### Comparison of films with (100) faces by ionisation energy, minimum direct gap and electron affinity

The 13 films with (100) faces in the table were treated with r2SCAN in the unnamed code, and their ionisation energy, minimum direct gap and electron affinity are given as calculated.

```
crystal          crystal structure    film  ionisation energy (eV)  minimum direct gap (eV)  electron affinity (eV)
WO3(100)                    P4/ncc   7.9 Å                     8.9                     2.48                   6.456
SnO2(100)                   rutile   9.7 Å                     8.4                     2.25                   6.212
V2O5(100)                     Pmmn   7.1 Å                     8.0                     2.44                   5.687
AlAgHg2S4(100)               I-42m  11.5 Å                     6.6                     1.62                   5.005
AlGa4P5(100)                  Imm2   5.8 Å                     5.7                     1.00                   4.986
CdHgS2(100)                 Pna2_1   7.2 Å                     6.0                     1.47                   4.518
Al2GaInN4(100)                 I-4  11.3 Å                     5.0                     0.80                   4.407
Al2CuAgTe4(100)              I-42m  15.2 Å                     5.3                     0.91                   4.397
BeCdSn2P4(100)                 I-4   5.7 Å                     4.8                     1.25                   3.629
MgZn2Te3(100)                 Imm2   6.5 Å                     5.6                     2.49                   3.428
TaZn2N3(100)                Cmc2_1   4.9 Å                     5.6                     2.79                   3.249
Lu2Si3N4O3(100)            P-42_1m   7.6 Å                     4.6                     1.67                   2.976
BaCdPF(100)                 P4/nmm   8.7 Å                     3.7                     1.45                   2.275
```

Crystals with a larger electron affinity tend to have a higher ionisation energy as well. Al2GaInN4(100) is an exception: its electron affinity is larger than that of MgZn2Te3(100) (4.407 eV against 3.428 eV), yet its ionisation energy is lower (5.0 eV against 5.6 eV). A further exception is BeCdSn2P4(100), which has a larger electron affinity than TaZn2N3(100) (3.629 eV against 3.249 eV) but a lower ionisation energy (4.8 eV against 5.6 eV).